Table of mean nearest-neighbour distance and band gap for crystals that contain cadmium

Listed below are 7 crystals that contain cadmium together with their mean nearest-neighbour distance and band gap, as obtained from calculations with PBE in VASP. Mean atomic masses are also listed. They follow from the formula of each crystal rather than from the calculations.

| crystal | mean nearest-neighbour distance (Å) | band gap (eV) | mean atomic mass (u) |
|---|---|---|---|
| Cd2Fe3Ni3C2 (P4mm) | 2.089 | 0.0 | 59.2 |
| Cd2SiGeO6 (R3) | 1.914 | 1.8 | 42.2 |
| Mg4CdTe4S (Imm2) | 2.687 | 1.6 | 75.2 |
| Ba3Cd2As4 (C2/m) | 2.926 | 0.0 | 104.1 |
| CdCuGe2O6 (R3) | 1.955 | 0.0 | 41.7 |
| Sr2Cd5Cu5 (P-6m2) | 2.760 | 0.0 | 87.9 |
| La2TlCdAg4 (P4/mmm) | 3.136 | 0.0 | 128.3 |

Crystals with a higher mean atomic mass tend to have a larger mean nearest-neighbour distance as well, although the relation is not strict. The trend does not hold for all pairs. The mean atomic mass of Cd2SiGeO6 is higher than that of CdCuGe2O6 (42.2 u against 41.7 u), but its mean nearest-neighbour distance is smaller (1.914 Å against 1.955 Å). Among the entries, La2TlCdAg4 has the largest mean nearest-neighbour distance, at 3.136 Å, and Cd2SiGeO6 has the smallest mean nearest-neighbour distance, at 1.914 Å.